Density, mean nearest-neighbour distance and formation energy across crystals with the rock-salt structure

For 8 crystals with the rock-salt structure, we calculated the density, mean nearest-neighbour distance and formation energy with PBE in GPAW, and the results are gathered in the table below. We should keep in mind that the mean atomic mass comes from the formula alone, not from the calculations.

```
crystal  density (g/cm³)  mean nearest-neighbour distance (Å)  formation energy (eV/atom)  mean atomic mass (u)
VC                 5.774                                2.084                      -0.462                    31
FeSi               5.255                                2.367                       0.272                    42
CeN                7.943                                2.526                      -1.465                    77
NbP                6.315                                2.535                      -0.650                    62
SrO                4.884                                2.602                      -2.703                    52
LaN                6.779                                2.656                      -1.266                    76
SnS                5.021                                2.921                      -0.411                    75
LaAs               5.970                                3.098                      -1.565                   107
```

There is a general tendency for the mean nearest-neighbour distance to be larger in crystals whose mean atomic mass is higher. An exception appears with CeN and SrO. The mean nearest-neighbour distance of CeN is smaller (2.526 Å, against 2.602 Å for SrO), even though CeN has the higher mean atomic mass (77 u, against 52 u).